## Bulk modulus, mean nearest-neighbour distance, shear modulus and maximum zone-centre phonon frequency without LO shift of crystals that contain oxygen

Calculated bulk modulus, mean nearest-neighbour distance, shear modulus and maximum zone-centre phonon frequency without LO shift are tabulated for 14 crystals that contain oxygen. Calculations were done with MACE-MPA-0 in MACE.

```json
[
  {"crystal": "Y2Si3O9 (P6_3/mcm)", "bulk modulus (GPa)": 123, "mean nearest-neighbour distance (Å)": 1.7347, "shear modulus (GPa)": 42, "max. phonon at Γ, no LO shift (cm⁻¹)": 1036},
  {"crystal": "SiGe2PbO8 (C2)", "bulk modulus (GPa)": 15, "mean nearest-neighbour distance (Å)": 1.7363, "shear modulus (GPa)": 17, "max. phonon at Γ, no LO shift (cm⁻¹)": 983},
  {"crystal": "MgZnGeO4 (Imma)", "bulk modulus (GPa)": 145, "mean nearest-neighbour distance (Å)": 1.9563, "shear modulus (GPa)": 64, "max. phonon at Γ, no LO shift (cm⁻¹)": 627},
  {"crystal": "MgCu5O6 (P3m1)", "bulk modulus (GPa)": 129, "mean nearest-neighbour distance (Å)": 1.9588, "shear modulus (GPa)": 19, "max. phonon at Γ, no LO shift (cm⁻¹)": 540},
  {"crystal": "MgCu4O5 (R3m)", "bulk modulus (GPa)": 128, "mean nearest-neighbour distance (Å)": 1.9621, "shear modulus (GPa)": 18, "max. phonon at Γ, no LO shift (cm⁻¹)": 540},
  {"crystal": "ScTaO4 (Pnc2)", "bulk modulus (GPa)": 161, "mean nearest-neighbour distance (Å)": 1.9640, "shear modulus (GPa)": 70, "max. phonon at Γ, no LO shift (cm⁻¹)": 825},
  {"crystal": "LuNbO4 (P2_1)", "bulk modulus (GPa)": 179, "mean nearest-neighbour distance (Å)": 2.0440, "shear modulus (GPa)": 80, "max. phonon at Γ, no LO shift (cm⁻¹)": 733},
  {"crystal": "LiZn2O3 (C2/c)", "bulk modulus (GPa)": 118, "mean nearest-neighbour distance (Å)": 2.0820, "shear modulus (GPa)": 52, "max. phonon at Γ, no LO shift (cm⁻¹)": 423},
  {"crystal": "NaLiNb2O6 (Cmmm)", "bulk modulus (GPa)": 134, "mean nearest-neighbour distance (Å)": 2.0990, "shear modulus (GPa)": 91, "max. phonon at Γ, no LO shift (cm⁻¹)": 855},
  {"crystal": "LiAsO2 (R-3m)", "bulk modulus (GPa)": 70, "mean nearest-neighbour distance (Å)": 2.2130, "shear modulus (GPa)": 20, "max. phonon at Γ, no LO shift (cm⁻¹)": 422},
  {"crystal": "La5YO9 (R3)", "bulk modulus (GPa)": 110, "mean nearest-neighbour distance (Å)": 2.3829, "shear modulus (GPa)": 30, "max. phonon at Γ, no LO shift (cm⁻¹)": 488},
  {"crystal": "SrCaO2 (P-6m2)", "bulk modulus (GPa)": 95, "mean nearest-neighbour distance (Å)": 2.5007, "shear modulus (GPa)": 46, "max. phonon at Γ, no LO shift (cm⁻¹)": 467},
  {"crystal": "Ba3CaN2O (P4/mmm)", "bulk modulus (GPa)": 49, "mean nearest-neighbour distance (Å)": 2.5417, "shear modulus (GPa)": 22, "max. phonon at Γ, no LO shift (cm⁻¹)": 367},
  {"crystal": "Y3MgO (Pm-3m)", "bulk modulus (GPa)": 73, "mean nearest-neighbour distance (Å)": 2.6234, "shear modulus (GPa)": 42, "max. phonon at Γ, no LO shift (cm⁻¹)": 328}
]
```

At 179 GPa, the bulk modulus of LuNbO4 is the highest in the table. The lowest is that of SiGe2PbO8, at 15 GPa. Where the shear modulus is higher, the bulk modulus is usually higher as well. Compare SrCaO2 (shear modulus 46 GPa, bulk modulus 95 GPa) with MgCu5O6 (shear modulus 19 GPa, bulk modulus 129 GPa). SrCaO2 has the higher shear modulus, yet the lower bulk modulus.